# Crystals that contain yttrium: band gap, mean nearest-neighbour distance, effective electron mass and effective hole mass

Below are PBEsol results for 9 crystals that contain yttrium. The calculations were run in VASP 6.6.1 and give the band gap, mean nearest-neighbour distance, effective electron mass and effective hole mass of each crystal.

```
crystal,structure,band gap (eV),mean nearest-neighbour distance (Å),electron mass (mₑ),hole mass (mₑ)
YInN2,P-4m2,0.5,2.202,0.213,0.992
Y2Al4GaInN8,C2/m,0.8,2.112,0.210,0.505
Na5YSe2S2,P2_1,2.5,2.739,0.320,1.832
Y2AlInN4,R3m,0.9,2.282,0.355,0.613
La2YAlO6,P2_1,4.0,2.016,0.530,1.808
Y3Sc2In3N8,Cm,1.1,2.306,0.375,0.507
LuYTaNbO8,P2,3.5,1.969,2.706,1.734
YScBi2O6,R3,2.4,2.182,1.206,0.720
YAlAsP,R3m,1.3,2.477,0.567,0.392
```

Of all crystals listed, LuYTaNbO8 has the largest effective electron mass (2.706 mₑ). Y2Al4GaInN8 has the smallest effective electron mass (0.210 mₑ). In this table, effective electron mass and band gap mostly rise together. A few crystals may depart from this. The trend does not hold for Y3Sc2In3N8 and Na5YSe2S2. Y3Sc2In3N8 has a larger effective electron mass than Na5YSe2S2 (0.375 mₑ and 0.320 mₑ). Its band gap of 1.1 eV is still smaller than the 2.5 eV of Na5YSe2S2. YScBi2O6 and La2YAlO6 form another exception. The effective electron mass of YScBi2O6 (1.206 mₑ) is larger than that of La2YAlO6 (0.530 mₑ). The band gap of YScBi2O6 (2.4 eV) is, however, smaller than that of La2YAlO6 (4.0 eV). Splitting the table helps here. The 3 crystals that contain oxygen average 1.481 mₑ in effective electron mass, and the rest average 0.340 mₑ.